# Density of states near the Fermi level and formation energy across crystals of space group P4mm that contain nickel

I ran PBE calculations in GPAW for 11 crystals of space group P4mm that contain nickel. The table gives their density of states near the Fermi level and formation energy. The mean atomic mass is simply taken from the composition.

```
crystal      mean atomic mass (u)  DOS within 0.2 eV of the Fermi level (states/eV per atom)  formation energy (eV/atom)
ZnAl3FeNi3                  47.28                                                        0.6                      -0.476
CoNiSiGe                    54.59                                                        0.6                      -0.203
Mn2Co3Ni3                   57.84                                                        1.4                      -0.002
Fe3Co3Ni4                   57.91                                                        0.8                      -0.033
Fe2Co3Ni3                   58.07                                                        0.8                      -0.048
TiCdNiCu                    70.63                                                        0.5                      -0.178
Ni3PtSi2Ge2                 71.57                                                        0.3                      -0.340
Al3NiAgIr                   73.29                                                        0.3                      -0.532
NiPtSiGe                    88.62                                                        0.3                      -0.352
MnFeNi3Pt3                 109.01                                                        0.7                      -0.176
NiPtRu2                    113.98                                                        1.3                       0.021
```

NiPtRu2 comes out with the highest formation energy, 0.021 eV/atom. At the other end is Al3NiAgIr, with -0.532 eV/atom. Crystals with a higher density of states near the Fermi level mostly have a higher formation energy as well. It is a tendency, not a strict rule. ZnAl3FeNi3 and Ni3PtSi2Ge2 go against this. ZnAl3FeNi3 has the higher density of states near the Fermi level, 0.6 states/eV per atom against 0.3 states/eV per atom. Yet its formation energy is lower, -0.476 eV/atom against -0.340 eV/atom. The mean formation energy is -0.072 eV/atom for the 4 crystals that contain cobalt. It is -0.290 eV/atom for all others.